### Table of mean nearest-neighbour distance, formation energy and density for crystals that contain zirconium

Below are the mean nearest-neighbour distance, formation energy and density of 8 crystals that contain zirconium. These were computed, not measured. We used PET-OMat-S as run in UPET 0.3.1. No calculation was needed for the mean atomic mass. The formula fixed it.

```
crystal,mean nearest-neighbour distance (Å),formation energy (eV/atom),mean atomic mass (u),density (g/cm³)
Sc5ZrN6 (C2/m),2.2553,-1.984,33.3,4.767
Zr2NbN3 (Immm),2.2575,-1.534,52.9,7.477
Zr3HfC4 (C2/m),2.3382,-0.937,62.5,8.035
Zr5Si3 (P6_3/mcm),2.7475,-0.821,67.5,5.796
ZrNi2Si2 (I4/mmm),2.3947,-0.821,53.0,6.389
ZrVSi (P4/nmm),2.6170,-0.755,56.8,5.736
ZrHf2IrSi4 (Pm),2.5530,-0.653,94.1,9.521
Zr2HfTi4NbSi8 (Pmm2),2.6292,-0.487,54.4,5.562
```

Of all the crystals, Zr2HfTi4NbSi8 reached the highest formation energy: -0.487 eV/atom. Sc5ZrN6 had the lowest formation energy: -1.984 eV/atom. We saw a tendency in the table. Where the formation energy was higher, the mean nearest-neighbour distance was mostly larger too.

ZrHf2IrSi4 went against this. Its formation energy was higher than that of Zr5Si3 (-0.653 eV/atom against -0.821 eV/atom). Yet its mean nearest-neighbour distance was smaller: 2.5530 Å against 2.7475 Å. The mean formation energy was -0.707 eV/atom for the 5 crystals that contain silicon. It was -1.485 eV/atom for all other crystals.